For this exercise we took 12 single layers and calculated their work function, energy above the bulk and density of states near the Fermi level with vdW-DF-cx, using SIESTA 5.4.2. The results are in the table.

| crystal | work function (eV) | energy above the bulk (J/m²) | DOS within 0.2 eV of the Fermi level (states/eV per atom) |
|---|---|---|---|
| YCBr | 4.67 | 0.25 | 0.263 |
| La2TeI2 | 3.85 | 0.28 | 0.475 |
| HfTaSe4 | 5.00 | 0.39 | 0.378 |
| TiSnS4 | 6.24 | 0.42 | 0.180 |
| In2Te3 | 5.44 | 0.43 | 0.392 |
| Nb2PdS6 | 5.71 | 0.44 | 0.160 |
| VSnS4 | 5.87 | 0.45 | 0.431 |
| NbMoSe4 | 5.59 | 0.46 | 0.662 |
| TaIN | 3.81 | 0.47 | 0.491 |
| CoO2 | 7.71 | 0.53 | 0.840 |
| VWMoS6 | 5.80 | 0.53 | 0.447 |
| AgSiF6 | 8.66 | 0.56 | 0.663 |

- Next we compared the energy above the bulk with the density of states near the Fermi level. Crystals with a higher energy above the bulk mostly had a higher density of states near the Fermi level as well, though not in every case.
- The trend did not hold for every pair. Nb2PdS6 had the higher energy above the bulk (0.44 J/m² against 0.28 J/m²), yet its density of states near the Fermi level (0.160 states/eV per atom) was lower than that of La2TeI2 (0.475 states/eV per atom).
- The tendency did not hold for VWMoS6 and NbMoSe4 either. Although VWMoS6 had a higher energy above the bulk (0.53 J/m², compared with 0.46 J/m² for NbMoSe4), its density of states near the Fermi level (0.447 states/eV per atom) was lower than that of NbMoSe4 (0.662 states/eV per atom).
- The highest energy above the bulk in the table belonged to AgSiF6, with 0.56 J/m², and the lowest to YCBr, with 0.25 J/m².